The rows hold 14 crystals of space group Imm2. Their maximum zone-centre phonon frequency without LO shift, shear modulus and mean nearest-neighbour distance are calculated values, obtained with MACE-MPA-0 in MACE. Mean atomic masses follow from the formulas. They are not results of the calculations.

| crystal | max. phonon at Γ, no LO shift (cm⁻¹) | shear modulus (GPa) | mean atomic mass (u) | mean nearest-neighbour distance (Å) |
|---|---|---|---|---|
| GeSn8C | 364 | 16 | 103 | 2.630 |
| Mg2HgSe2S | 310 | 16 | 73 | 2.565 |
| Si2Ge2PbC | 675 | 17 | 70 | 2.239 |
| K2La2Sb2O | 336 | 17 | 88 | 2.799 |
| NbVO4 | 867 | 20 | 35 | 1.914 |
| Al3Ga2Sb4As | 302 | 26 | 78 | 2.631 |
| In2BAsP2 | 500 | 27 | 63 | 2.217 |
| Ga5AsP4 | 359 | 42 | 55 | 2.391 |
| TaNbSb2 | 211 | 71 | 129 | 2.805 |
| NiCuRu | 219 | 77 | 74 | 2.578 |
| Al2CoNi | 348 | 87 | 43 | 2.472 |
| NbSi4C5 | 704 | 112 | 27 | 1.917 |
| ZrHfTiN3 | 520 | 129 | 60 | 2.206 |
| VW3Si4Ge4 | 309 | 143 | 84 | 2.602 |

The highest maximum zone-centre phonon frequency without LO shift belongs to NbVO4 (867 cm⁻¹), and the lowest maximum zone-centre phonon frequency without LO shift to TaNbSb2 (211 cm⁻¹). Where the mean nearest-neighbour distance is larger, the maximum zone-centre phonon frequency without LO shift is mostly lower. Exceptions exist. Take K2La2Sb2O: its mean nearest-neighbour distance, 2.799 Å, is larger than that of NiCuRu, 2.578 Å. Yet its maximum zone-centre phonon frequency without LO shift, 336 cm⁻¹, is higher than that of NiCuRu, 219 cm⁻¹. The mean maximum zone-centre phonon frequency without LO shift is 594 cm⁻¹ for the 3 crystals that contain niobium, and 386 cm⁻¹ for the rest.